# A computational survey of effective hole mass and mean nearest-neighbour distance in crystals that contain aluminium

We report the effective hole mass and mean nearest-neighbour distance of 9 crystals that contain aluminium, calculated at the r2SCAN level with the unnamed plane-wave code.

| crystal | hole mass (mₑ) | mean nearest-neighbour distance (Å) |
|---|---|---|
| Al2Ga3Sb5 (R3m) | 0.1 | 2.6598 |
| AlGa2As2P (Pm) | 0.2 | 2.4022 |
| AlGa2Ag3Se6 (C2) | 0.3 | 2.4787 |
| Al3BAs2P2 (Fmm2) | 0.3 | 2.1851 |
| Al3As2P (Imm2) | 0.3 | 2.4031 |
| ScAlN2 (P-6m2) | 0.4 | 2.0348 |
| Sc3AlN4 (C2/m) | 0.4 | 2.1639 |
| Y2AlN3 (Immm) | 0.4 | 2.2314 |
| LuSc2AlO6 (P-6m2) | 1.3 | 2.0066 |

The largest mean nearest-neighbour distance in the table belongs to Al2Ga3Sb5 (2.6598 Å), and the smallest to LuSc2AlO6 (2.0066 Å). In broad terms, the mean nearest-neighbour distance tends to be smaller where the effective hole mass is larger. One exception is AlGa2Ag3Se6 relative to AlGa2As2P. The effective hole mass is 0.3 mₑ for AlGa2Ag3Se6 and 0.2 mₑ for AlGa2As2P, but the mean nearest-neighbour distance of AlGa2Ag3Se6, 2.4787 Å, is larger than the 2.4022 Å of AlGa2As2P.